Calculated densities of states at the Fermi level of crystals that contain hafnium

Calculations with PBE in Quantum ESPRESSO supply the densities of states at the Fermi level of the 13 crystals that contain hafnium gathered in the following table. Structural relaxation preceded these calculations and was done with PBEsol. Mean atomic masses are taken from the formula rather than from the calculations.

```
crystal             DOS at the Fermi level (states/eV per atom)  mean atomic mass (u)
HfVNi2 (P4/mmm)                                            1.39                 86.70
HfNbNi2 (P4/mmm)                                           1.14                 97.20
HfTaNi2 (P4/mmm)                                           0.98                119.21
HfMoN (Pmn2_1)                                             0.54                 96.15
ZrHfN (Pmn2_1)                                             0.47                 94.57
HfTiN (Pmn2_1)                                             0.47                 80.12
HfTaPb2O6 (Fm-3m)                                          0.46                 86.98
HfNbPb2O6 (P4/mmm)                                         0.42                 78.18
HfAlN (Pmn2_1)                                             0.32                 73.16
HfSi2 (Fddd)                                               0.30                 78.22
Ba2HfNbO6 (P4/mmm)                                         0.24                 64.21
Mg2HfNbO6 (P4/mmm)                                         0.24                 41.60
Sr2HfNbO6 (P4/mmm)                                         0.24                 54.26
```

Down the series HfVNi2 1.39 states/eV per atom, HfNbNi2 1.14 states/eV per atom, HfTaNi2 0.98 states/eV per atom, the density of states at the Fermi level falls at each step. A higher mean atomic mass is, for the most part, accompanied by a higher density of states at the Fermi level. An exception appears with HfMoN and HfVNi2. Although HfMoN has the higher mean atomic mass (96.15 u against 86.70 u), its density of states at the Fermi level of 0.54 states/eV per atom is lower than the 1.39 states/eV per atom of HfVNi2. The 3 crystals that contain nickel have a mean density of states at the Fermi level of 1.17 states/eV per atom, the others one of 0.37 states/eV per atom. Similar in mean atomic mass (97.20 u and 96.15 u), the crystals HfNbNi2 and HfMoN nonetheless differ markedly in density of states at the Fermi level, at 1.14 states/eV per atom and 0.54 states/eV per atom.

Calculations of this kind do not show whether all of these crystals can be made, and some of them exist only on paper.